## Band gaps calculated for crystals that contain antimony

This table reports the band gaps of 13 crystals that contain antimony, calculated with WC using Elk. All crystal structures were relaxed beforehand with PBEsol. The column of mean atomic masses is derived from the formulas rather than computed.

| crystal | structure | mean atomic mass (u) | band gap (eV) |
|---|---|---|---|
| In4Sb3As | P-43m | 112.44 | 0.00 |
| In2SbAs | Pmm2 | 106.58 | 0.00 |
| ScPdSb | half-Heusler | 91.05 | 0.29 |
| Ga2In2SbAs3 | Pm | 89.45 | 0.00 |
| Al2InSb3 | P3m1 | 89.01 | 0.62 |
| Zn3Sb | Cu3Au type | 79.47 | 0.00 |
| TiCoSb | half-Heusler | 76.19 | 1.10 |
| AlSb | wurtzite | 74.37 | 0.96 |
| Cs2AgSbCl6 | Fm-3m | 70.81 | 1.12 |
| InBSbP | R3m | 69.59 | 0.38 |
| Al4Sb3As | P-43m | 68.52 | 0.74 |
| BaSb2O6 | P-31m | 52.98 | 3.04 |
| Ca3SbN | Pm-3m | 51.20 | 0.34 |

Splitting the table into the 5 crystals that contain indium and the rest gives mean values of band gap of 0.20 eV and 0.95 eV, respectively. There is a general tendency for the mean atomic mass to be lower where the band gap is larger. One deviation concerns TiCoSb and Ca3SbN, where the band gap is larger for TiCoSb (1.10 eV, compared with 0.34 eV for Ca3SbN) but the mean atomic mass of TiCoSb (76.19 u) is higher than that of Ca3SbN (51.20 u).